Crystals of space group P-3m1 that contain palladium: formation energy and volume per atom

Calculations with PET-OMAD-S in UPET 0.3.1 give the formation energy and volume per atom shown here. The set holds 13 crystals of space group P-3m1 that contain palladium. One column is different. The mean atomic mass comes from the formula, not from the calculations.

\begin{tabular}{lrrr}
\hline
crystal & mean atomic mass (u) & formation energy (eV/atom) & volume per atom (Å³) \\
\hline
Al2PdSi2 & 43.3 & -0.07 & 16.77 \\
Al2CuPd & 56.0 & -0.31 & 15.74 \\
Al3Pd2 & 58.8 & -0.78 & 15.77 \\
Ga2PdSi2 & 60.4 & -0.01 & 17.19 \\
Pd3Si2 & 75.1 & -0.54 & 14.76 \\
In2PdSi2 & 78.4 & 0.02 & 20.09 \\
Cu5PdSn6 & 94.7 & -0.15 & 18.49 \\
Cd3Pd2 & 110.0 & -0.30 & 19.18 \\
In3Pd2 & 111.5 & -0.50 & 19.63 \\
Tl2PdSi2 & 114.3 & 0.15 & 21.36 \\
PdPtTe2 & 139.2 & -0.27 & 21.38 \\
PdIr & 149.3 & 0.08 & 14.32 \\
PdIr5 & 177.9 & 0.03 & 14.09 \\
\hline
\end{tabular}

Compare the two ends. PdPtTe2 shows the largest volume per atom, 21.38 Å³. PdIr5 shows the smallest volume per atom, 14.09 Å³. Knowing the mean atomic mass of a crystal here does not help predict its volume per atom.